The density of states near the Fermi level and maximum shift of a host atom of 13 point defects in crystals that contain yttrium were obtained from PBE calculations performed with VASP 6.6.1 and are collected in the table.

| crystal | crystal structure | defect | DOS within 0.4 eV of the Fermi level (states/eV per atom) | max. shift of a host atom (Å) |
|---|---|---|---|---|
| YPbPSe | P4/mmm | Y interstitial, cell of 33 atoms | 0.237 | 0.613 |
| YGa5Co | P4/mmm | Ga-on-Co antisite, cell of 28 atoms | 0.391 | 0.121 |
| YCu4Au | F-43m | Au-on-Cu antisite, cell of 24 atoms | 0.481 | 0.087 |
| KYPt2P2 | Pmm2 | H interstitial, cell of 25 atoms | 0.465 | 0.239 |
| YB6 | Pm-3m | Y vacancy, cell of 27 atoms | 0.062 | 0.013 |
| YCoIrSi2 | I-4m2 | Y-on-Co antisite, cell of 25 atoms | 0.467 | 0.276 |
| LaY3P4 | I4/mmm | La-on-Y antisite (site 1 of 2), cell of 32 atoms | 0.127 | 0.075 |
| Cs3Y3N2 | P-62m | Cs vacancy, cell of 23 atoms | 0.899 | 0.528 |
| LaY3Al8 | P-4m2 | La-on-Y antisite (next to 12 Al and 4 Y), cell of 24 atoms | 0.536 | 0.038 |
| LuYCo4 | F-43m | Co vacancy, cell of 23 atoms | 1.148 | 0.063 |
| LiYAlSi2 | Imm2 | Li-on-Al antisite, cell of 35 atoms | 0.445 | 0.053 |
| YRuBi | half-Heusler | Bi vacancy, cell of 23 atoms | 1.001 | 0.280 |
| BaYCu2O5 | P4/mmm | Cu vacancy, cell of 35 atoms | 0.484 | 0.212 |

No systematic dependence of the density of states near the Fermi level on the maximum shift of a host atom can be discerned from these data. Among the crystals listed, the maximum shift of a host atom is largest for the Y interstitial in YPbPSe, at 0.613 Å, and smallest for the Y vacancy in YB6, at 0.013 Å.